The table below lists the minimum direct gap, ionisation energy and surface energy of 10 films with (010) faces, which I calculated with PBEsol in Quantum ESPRESSO.

| crystal | crystal structure | film | minimum direct gap (eV) | ionisation energy (eV) | surface energy (J/m²) |
|---|---|---|---|---|---|
| GaAlN2(010) | Cm | 7.9 Å | 2.23 | 5.80 | 2.2 |
| LiYO2(010) | P2_1/c | 6.1 Å | 2.88 | 4.60 | 1.4 |
| ZrHfO4(010) | P2_1/c | 9.7 Å | 4.11 | 7.67 | 1.3 |
| Mg3NiC4(010) | Immm | 4.3 Å | 0.71 | 4.01 | 0.9 |
| ZrTiS4(010) | P2_1/m | 7.3 Å | 1.02 | 6.00 | 0.7 |
| Ga2In2SbAs3(010) | Cm | 10.6 Å | 0.62 | 4.78 | 0.5 |
| BiF3(010) | Pnma | 10.8 Å | 4.66 | 8.39 | 0.4 |
| PbF2(010) | Pnma | 5.8 Å | 4.37 | 6.15 | 0.4 |
| Pb2TeSe(010) | Pmc2_1 | 7.5 Å | 1.28 | 3.90 | 0.3 |
| Cd3HgTe4(010) | Cm | 9.2 Å | 1.36 | 5.31 | 0.2 |

The minimum direct gap ranged from 0.62 eV for Ga2In2SbAs3(010) up to 4.66 eV for BiF3(010). There was a general tendency for a higher ionisation energy to go with a larger minimum direct gap. This did not hold for ZrTiS4(010) compared with LiYO2(010). With a higher ionisation energy of 6.00 eV against 4.60 eV, ZrTiS4(010) still had a smaller minimum direct gap, 1.02 eV against 2.88 eV.